**Results for films that contain antimony: density of states near the Fermi level and work function**

The following table gives the density of states near the Fermi level and work function of 11 films that contain antimony, as calculated in VASP with PBEsol.

| crystal | crystal structure | film | DOS within 0.2 eV of the Fermi level (states/eV per atom) | work function (eV) |
|---|---|---|---|---|
| Ti5Pb2Sb8(101) | – | 11 Å, Pb at the surface | 0.66 | 3.978 |
| GaInSb2(010) | Cm | 11.4 Å | 0.42 | 4.298 |
| CoNiSbI(11-20) | P3m1 | 5.9 Å | 0.64 | 4.438 |
| SnSb(100) | I-4m2 | 5.9 Å | 0.48 | 3.904 |
| MgIn2Sb(010) | Cm | 6.2 Å | 0.36 | 4.097 |
| ZrHfRu2Sb2(11-20) | R3m | 4.4 Å | 0.91 | 3.968 |
| AlSb(100) | I-4m2 | 21.7 Å | 0.35 | 4.227 |
| CoSb2O6(100) | P4_2/mnm | 7.0 Å | 0.30 | 6.228 |
| Ti5Sn2Sb8(101) | – | 11 Å, Sn at the surface | 0.65 | 4.090 |
| GaBSbN(11-20) | P3m1 | 5.2 Å | 0.15 | 4.603 |
| ZrGeSb(101) | P4/nmm | 10.4 Å | 0.36 | 4.598 |

At the upper end of the work function values is CoSb2O6(100), with 6.228 eV. At the lower end is SnSb(100), with 3.904 eV. The density of states near the Fermi level and the work function mostly move in opposite directions. A crystal with a higher density of states near the Fermi level usually has a smaller work function. One exception: CoNiSbI(11-20) has a higher density of states near the Fermi level than MgIn2Sb(010) (0.64 states/eV per atom against 0.36 states/eV per atom), while the work function of CoNiSbI(11-20) is larger (4.438 eV against 4.097 eV). Another exception is Ti5Pb2Sb8(101) compared with SnSb(100). The density of states near the Fermi level of Ti5Pb2Sb8(101) is higher, at 0.66 states/eV per atom versus 0.48 states/eV per atom, but its work function (3.978 eV) is larger than that of SnSb(100) (3.904 eV).